The table lists the lattice parameter c, Poisson's ratio and transverse speed of sound of 9 crystals of space group Pmc2_1 that contain platinum, as calculated with MACE-MPA-0 in MACE.

| crystal | c (Å) | Poisson's ratio | transverse speed of sound (km/s) |
|---|---|---|---|
| PdPtGe2 | 5.7325 | 0.351 | 1.95 |
| PdPt3Si4 | 5.5470 | 0.336 | 2.44 |
| CoPtSiGe | 5.4083 | 0.311 | 2.70 |
| ScTaGa2Pt2 | 6.3874 | 0.347 | 2.13 |
| CoPtSi2 | 5.3106 | 0.303 | 2.98 |
| PdPtSiGe | 5.6411 | 0.344 | 2.17 |
| Pt2SiGe | 5.6500 | 0.357 | 2.03 |
| VPt2Si3 | 5.4815 | 0.307 | 2.76 |
| NiPtSiGe | 5.4845 | 0.316 | 2.49 |

In most cases, the transverse speed of sound is lower where the lattice parameter c is larger. The tendency is not followed by ScTaGa2Pt2 and PdPtGe2. Although the lattice parameter c of ScTaGa2Pt2 is larger (6.3874 Å against 5.7325 Å), its transverse speed of sound is higher than that of PdPtGe2 (2.13 km/s against 1.95 km/s).